For 8 crystals of the NiAs type, the formation energy, lattice parameter a and density were calculated with WC, using GPAW, and the results are collected in the table. The column of mean atomic mass comes from the formula, not from the calculations.

```
crystal  formation energy (eV/atom)  mean atomic mass (u)  a (Å)  density (g/cm³)
BP                           0.6998                    21  3.043            3.402
AuBi                        -0.0782                   203  4.571           13.359
AuPb                        -0.0980                   202  4.521           13.451
AuSn                        -0.2221                   158  4.332           11.535
PdSe                        -0.2911                    93  3.831            8.558
PdTe                        -0.3815                   117  4.158            9.225
VN                          -1.1976                    32  2.731            6.326
LiCl                        -1.7811                    21  3.514            2.033
```

In most pairs of crystals, the one with the higher mean atomic mass also has the larger lattice parameter a. The tendency does not hold for VN compared with LiCl. With 32 u its mean atomic mass is higher than the 21 u of LiCl, while its lattice parameter a of 2.731 Å is smaller than 3.514 Å. In the lattice parameter a column, the top value is found for AuBi and the bottom value for VN, 4.571 Å and 2.731 Å respectively.